# The minimum direct gaps of crystals that contain hafnium

The following table presents calculated values of the minimum direct gaps for 9 crystals that contain hafnium. The calculations were performed in SIESTA with WC. Structural relaxation had been carried out beforehand with LDA, and the resulting structures were used without further change. It should be kept in mind that the mean atomic mass follows from the formula and is therefore not an outcome of the calculations.

| crystal | structure | mean atomic mass (u) | minimum direct gap (eV) |
|---|---|---|---|
| SrLa2HfO6 | P2_1/c | 63.99 | 4.56 |
| ZrHf3O8 | Pmm2 | 62.89 | 4.46 |
| ZrHf3O8 | P-4m2 | 62.89 | 4.35 |
| BaSrHf2O6 | Amm2 | 67.79 | 3.83 |
| ZrHf2TiO8 | Pmm2 | 52.01 | 2.89 |
| Hf3TiO8 | Pmm2 | 59.28 | 2.87 |
| Hf3SnO8 | Pmm2 | 65.18 | 2.85 |
| Hf3SnO8 | P-4m2 | 65.18 | 2.71 |
| Hf3TiO8 | P-4m2 | 59.28 | 2.37 |

Among these crystals, the minimum direct gap is largest for SrLa2HfO6 (4.56 eV) and smallest for Hf3TiO8 (P-4m2) (2.37 eV). The mean atomic mass does not appear to follow the minimum direct gap in any consistent way across this set of crystals.

Separating the 3 crystals that contain titanium from the remainder gives mean values of the minimum direct gap of 2.71 eV and 3.79 eV, respectively. In minimum direct gap, ZrHf2TiO8 and Hf3SnO8 (Pmm2) are almost equal, at 2.89 eV and 2.85 eV. In mean atomic mass, by contrast, they differ distinctly, at 52.01 u and 65.18 u.

The present calculations say nothing about whether each crystal can be synthesised, and certain of them exist only on paper.